# Crystals of 5 elements, with mean nearest-neighbour distance, band gap and density

Given below are mean nearest-neighbour distance, band gap and density of 10 crystals of 5 elements, as calculated with PW91 using SIESTA 5.4.2. No calculation was needed for the mean atomic mass, which follows directly from the formula.

```json
[
  {"crystal": "Ba4ZrHfPb2O12 (I4/mmm)", "mean nearest-neighbour distance (Å)": 2.2945, "mean atomic mass (u)": 71.3, "band gap (eV)": 0.0, "density (g/cm³)": 7.5},
  {"crystal": "NaLiTaNbO6 (R3)", "mean nearest-neighbour distance (Å)": 1.9903, "mean atomic mass (u)": 40.0, "band gap (eV)": 4.1, "density (g/cm³)": 5.4},
  {"crystal": "BaSrH3NO6 (P-6)", "mean nearest-neighbour distance (Å)": 1.3758, "mean atomic mass (u)": 28.2, "band gap (eV)": 2.7, "density (g/cm³)": 3.7},
  {"crystal": "ZnHgSeSO8 (Pm)", "mean nearest-neighbour distance (Å)": 1.7095, "mean atomic mass (u)": 42.1, "band gap (eV)": 1.6, "density (g/cm³)": 5.4},
  {"crystal": "MgGa3InCdO8 (R3m)", "mean nearest-neighbour distance (Å)": 2.0577, "mean atomic mass (u)": 42.0, "band gap (eV)": 1.7, "density (g/cm³)": 5.7},
  {"crystal": "ZnCuH4S2O10 (P-1)", "mean nearest-neighbour distance (Å)": 1.3994, "mean atomic mass (u)": 19.8, "band gap (eV)": 0.5, "density (g/cm³)": 3.3},
  {"crystal": "Pd2PtIrSi2Ge2 (Pm)", "mean nearest-neighbour distance (Å)": 2.4637, "mean atomic mass (u)": 100.2, "band gap (eV)": 0.0, "density (g/cm³)": 10.4},
  {"crystal": "ZrSi3GeSnN8 (Pm)", "mean nearest-neighbour distance (Å)": 1.8354, "mean atomic mass (u)": 34.2, "band gap (eV)": 1.8, "density (g/cm³)": 4.4},
  {"crystal": "Cs2HgPdICl5 (I4mm)", "mean nearest-neighbour distance (Å)": 2.7113, "mean atomic mass (u)": 87.7, "band gap (eV)": 1.0, "density (g/cm³)": 4.3},
  {"crystal": "CaTi2PbSO5 (Amm2)", "mean nearest-neighbour distance (Å)": 2.0379, "mean atomic mass (u)": 45.5, "band gap (eV)": 1.8, "density (g/cm³)": 5.0}
]
```

Of all entries, Pd2PtIrSi2Ge2 has the highest density (10.4 g/cm³) and ZnCuH4S2O10 the lowest (3.3 g/cm³). A tendency is seen: as the density rises, the mean atomic mass mostly rises with it. Compare MgGa3InCdO8 (density 5.7 g/cm³, mean atomic mass 42.0 u) with Cs2HgPdICl5 (density 4.3 g/cm³, mean atomic mass 87.7 u). MgGa3InCdO8 has the higher density, yet the lower mean atomic mass. The lower density of Cs2HgPdICl5 despite its heavier atoms is due to the volume per atom, 33.5 Å³ against 12.2 Å³ for MgGa3InCdO8. Since density is mean atomic mass over volume per atom, the extra volume accounts for the difference. Densities from PW91 are usually slightly too low, since the volumes it gives are usually slightly larger than measured.